For 7 films that contain lead, the band gap, electron affinity and ionisation energy were calculated with VASP 6.6.1 at the rev-vdW-DF2 level. The results are given in the table. All structures had been relaxed previously, using PBEsol.

```
crystal         crystal structure    film  band gap (eV)  electron affinity (eV)  ionisation energy (eV)
WPbO4(001)                 I4_1/a   9.0 Å            3.0                   4.167                    7.21
MgPbO3(11-20)                 R3c  10.8 Å            0.9                   6.320                    7.17
Pb2SeS(11-20)                R-3m   8.5 Å            1.1                   3.703                    4.81
PbTe(001)               rock salt  12.9 Å            1.0                   3.688                    4.73
SnPbSeS(11-20)                R3m   8.4 Å            0.9                   3.767                    4.65
Pb2TeS(110)                P4/mmm  12.6 Å            0.5                   4.099                    4.62
Ge2SnPb(100)               Pmn2_1   4.4 Å            0.2                   4.323                    4.55
```

Crystals with a larger band gap tend to have a higher ionisation energy as well. A departure from this tendency is seen for PbTe(001) and MgPbO3(11-20). Although the band gap of PbTe(001) (1.0 eV) is larger than that of MgPbO3(11-20) (0.9 eV), its ionisation energy is lower, at 4.73 eV against 7.17 eV.